For 11 films with (001) faces that contain oxygen, the electron affinity, mean nearest-neighbour distance, ionisation energy and band gap were calculated with PBEsol using Quantum ESPRESSO 7.5. The results are collected in the following table.

```
crystal         crystal structure                    film  electron affinity (eV)  mean nearest-neighbour distance (Å)  ionisation energy (eV)  band gap (eV)
LaTaO4(001)                P2_1/c                  11.5 Å                   1.792                                1.989                   5.687          3.895
SiGeN2O(001)                 P2_1                  14.4 Å                   3.768                                1.700                   6.538          2.770
ZrHfO4(001)                P2_1/c                  10.7 Å                   2.983                                2.010                   6.580          3.598
TiGeO4(001)                I4_1/a                   7.7 Å                   4.686                                1.815                   7.657          2.971
CdSnO3(001)                  C2/m                   7.0 Å                   6.319                                2.046                   7.708          1.388
Hf3Ge2O10(001)                  –  8 Å, Ge at the surface                   4.472                                1.889                   7.046          2.574
SrZnO2(001)                  Pnma                  16.9 Å                   3.372                                2.075                   5.340          1.969
YCrO3(001)                   Pnma                  10.4 Å                   3.448                                1.996                   3.844          0.396
TiO2(001)                    Pnma                  13.5 Å                   3.970                                1.832                   6.649          2.679
TiSiO4(001)                  P2/c                   8.9 Å                   4.279                                1.798                   5.982          1.703
HfTiO4(001)                  C2/m                  21.7 Å                   3.962                                1.941                   6.846          2.884
```

The largest electron affinity in the table belongs to CdSnO3(001) (6.319 eV), whereas the smallest electron affinity is found for LaTaO4(001) (1.792 eV). The ionisation energy and the electron affinity show a broad tendency to go together. Crystals with a higher ionisation energy mostly also have a larger electron affinity. The trend does not hold for all pairs. The ionisation energy of LaTaO4(001) is higher than that of YCrO3(001) (5.687 eV against 3.844 eV), but its electron affinity is smaller (1.792 eV against 3.448 eV).